## Table of degree of spin polarisation near the Fermi level and maximum atomic spin moment for crystals that contain iron

For 9 crystals that contain iron the degree of spin polarisation near the Fermi level and maximum atomic spin moment were computed with PBE, using Quantum ESPRESSO, and the results are listed below. The mean atomic mass in the table is not a calculated result. It follows directly from the formula.

| crystal | structure | degree of spin polarisation (%) | max. spin moment of an atom (μB) | mean atomic mass (u) |
|---|---|---|---|---|
| FeCl2 | rutile | 100.0 | 3.49 | 42.25 |
| FeNi2 | Cmmm | 62.6 | 2.81 | 57.74 |
| Fe2Co3 | I4/mmm | 60.1 | 2.77 | 57.70 |
| Fe2CoPt | R3m | 59.6 | 2.86 | 91.43 |
| MnFe3Co2Pd2 | P4mm | 45.4 | 3.45 | 69.15 |
| Ga2Fe3Co3Ag2 | P4mm | 43.5 | 2.84 | 69.95 |
| Cr3Fe3Sn2 | P-6m2 | 22.1 | 2.33 | 70.12 |
| MnFe2Ni | P4mm | 17.8 | 2.33 | 56.33 |
| Fe6Co | C2/m | 14.5 | 2.56 | 56.29 |

Compare FeCl2 with MnFe3Co2Pd2: the maximum atomic spin moment is 3.49 μB versus 3.45 μB, nearly equal, but the degree of spin polarisation near the Fermi level is 100.0 % versus 45.4 %. The maximum atomic spin moment and the degree of spin polarisation near the Fermi level broadly move together here. A larger maximum atomic spin moment usually means a higher degree of spin polarisation near the Fermi level, though not in every case. MnFe3Co2Pd2 goes against this. Its maximum atomic spin moment is larger than that of FeNi2 (3.45 μB against 2.81 μB), yet its degree of spin polarisation near the Fermi level is lower (45.4 % against 62.6 %).